## Films that contain arsenic: mean nearest-neighbour distance and surface energy

The table lists mean nearest-neighbour distance and surface energy for 11 films that contain arsenic. All values were calculated with PET-OMAD-S in UPET.

```
crystal           crystal structure    film  mean nearest-neighbour distance (Å)  surface energy (J/m²)
Al4SbAsP2(11-20)                R3m   6.0 Å                                 2.39                    0.8
GaInBiAs(11-20)                 R3m  11.0 Å                                 2.57                    0.4
NbAsP(100)                     C2/m   4.0 Å                                 2.36                    2.1
AlIn2Sb2As(010)                Imm2  19.8 Å                                 2.62                    0.4
Al2InAs3(11-20)                P3m1   8.2 Å                                 2.47                    0.6
Al3AsN2(11-20)                 P3m1   6.5 Å                                 1.94                    0.6
InAs(110)               zinc blende   6.6 Å                                 2.63                    0.5
Zn2AsBr(11-20)                  R3m   6.1 Å                                 2.39                    0.3
BaAgAs(11-20)              P6_3/mmc   6.8 Å                                 2.79                    0.8
In3SbAsP(010)                    Cm   8.7 Å                                 2.60                    0.5
GaInBAs3(11-20)                P3m1   3.9 Å                                 2.25                    0.3
```

In this table the surface energy neither rises nor falls with the mean nearest-neighbour distance in any clear way. BaAgAs(11-20) has the largest mean nearest-neighbour distance in the table, 2.79 Å. Al3AsN2(11-20) has the smallest mean nearest-neighbour distance, 1.94 Å. Al4SbAsP2(11-20) and NbAsP(100) match in mean nearest-neighbour distance (2.39 Å, 2.36 Å) but not in surface energy (0.8 J/m², 2.1 J/m²).